### Table of distance to the site's neighbours and change in volume per atom for point defects in crystals that contain cadmium

For 11 point defects in crystals that contain cadmium, the distance to the site's neighbours and change in volume per atom given here were calculated with PBEsol, using the unnamed code.

\begin{tabular}{lrrrr}
\hline
crystal & crystal structure & defect & mean distance to neighbours (Å) & change in volume (\%) \\
\hline
InCdSbTe & R3m & Bi-doped, cell of 28 atoms & 2.87 & 0.988 \\
CdS & wurtzite & W-doped, cell of 36 atoms & 2.31 & -0.367 \\
CdSnO3 & Pnma & 12.5\% Bi & 2.18 & 2.011 \\
CdSnSb2 & R3m & S-doped, cell of 28 atoms & 2.73 & -1.440 \\
Cd5Te2SeS2 & R3m & I-doped, cell of 30 atoms & 3.03 & 3.761 \\
CdO & rock salt & Bi-doped, cell of 32 atoms & 2.38 & 2.518 \\
YCd2BiBr2O4 & Pm & 12.5\% S & 2.51 & -1.167 \\
Zn5CdTe6 & Cm & As-doped, cell of 24 atoms & 2.41 & -2.213 \\
CdCu2SiTe4 & I-42m & As-doped, cell of 32 atoms & 2.41 & -1.530 \\
CaCdBiF & P4/nmm & Te-doped, cell of 32 atoms & 3.22 & 0.680 \\
ZnCdSi2P4 & I-4 & Au-doped, cell of 40 atoms & 2.40 & -0.772 \\
\hline
\end{tabular}

Of all entries, CdSnO3 with 12.5% Bi has the smallest distance to the site's neighbours at 2.18 Å, and Te-doped CaCdBiF the largest at 3.22 Å. For the crystals listed, the change in volume per atom and the distance to the site's neighbours appear to be unrelated in any clear way. The 3 crystals that contain oxygen have a mean distance to the site's neighbours of 2.36 Å, and the others one of 2.67 Å.